The table lists the density and volume per atom of 9 crystals of two elements, calculated with r2SCAN in the unnamed plane-wave code.

| crystal | density (g/cm³) | volume per atom (Å³) |
|---|---|---|
| LiAu8 (I4/mmm) | 17.1 | 17.03 |
| In2Ir (I4/mcm) | 11.6 | 20.08 |
| TaRu (Cmmm) | 14.9 | 15.73 |
| CsBi2 (cubic Laves) | 7.8 | 39.04 |
| SiSn3 (P-4m2) | 5.1 | 31.09 |
| SnSe (zinc blende) | 4.3 | 38.00 |
| Ag2S (P4_32_12) | 6.8 | 20.14 |
| AuSn4 (Ccce) | 8.7 | 25.51 |
| GeSn (zinc blende) | 5.5 | 28.77 |

At 17.1 g/cm³, the density of LiAu8 is the highest in the set. That of SnSe, 4.3 g/cm³, is the lowest. Crystals with a larger volume per atom tend to have a lower density. The tendency does not hold for CsBi2 and SiSn3. Although CsBi2 has the larger volume per atom, 39.04 Å³ compared with 31.09 Å³, its density of 7.8 g/cm³ is higher than the 5.1 g/cm³ of SiSn3. For CsBi2 the volume per atom is the larger, yet the density is also the higher. This is explained by the mean atomic mass: 183.62 u for CsBi2, compared with 96.05 u for SiSn3. Averaged over the 4 crystals that contain tin, the density is 5.9 g/cm³, against 11.6 g/cm³ for the rest.